The longitudinal speed of sound, Debye temperature, maximum zone-centre phonon frequency without LO shift and lattice parameter a of crystals with the half-Heusler structure

The following table holds results for 9 crystals with the half-Heusler structure, namely their longitudinal speed of sound, Debye temperature, maximum zone-centre phonon frequency without LO shift and lattice parameter a. These were computed with PET-OMat-S in UPET 0.3.1.

| crystal | longitudinal speed of sound (km/s) | elastic Debye temperature (K) | max. phonon at Γ, no LO shift (cm⁻¹) | a (Å) |
|---|---|---|---|---|
| CeCuBi | 3.3 | 193 | 144.06 | 6.777 |
| CuAgPt | 3.5 | 175 | 214.47 | 5.893 |
| TaGaPt | 4.3 | 272 | 194.02 | 6.062 |
| TmNiAs | 4.6 | 331 | 190.05 | 6.034 |
| HfNiGe | 5.0 | 371 | 237.10 | 5.847 |
| NiSiGe | 5.3 | 306 | 252.53 | 5.584 |
| ZrNiGe | 5.8 | 419 | 245.00 | 5.878 |
| TiNiGe | 6.2 | 462 | 274.03 | 5.662 |
| NbFeP | 6.9 | 521 | 312.77 | 5.574 |

Of the crystals in the table, NbFeP has the highest Debye temperature, at 521 K, and CuAgPt has the lowest, at 175 K. Across most of the table, the crystals with a higher Debye temperature are also the ones with a higher longitudinal speed of sound. CuAgPt and CeCuBi are one counterexample. The Debye temperature of CeCuBi (193 K) is higher than that of CuAgPt (175 K), but the longitudinal speed of sound of CeCuBi (3.3 km/s) is lower than that of CuAgPt (3.5 km/s). In the series TiNiGe 462 K, ZrNiGe 419 K, HfNiGe 371 K, only one element changes, moving down a group of the periodic table, and the Debye temperature falls at each step.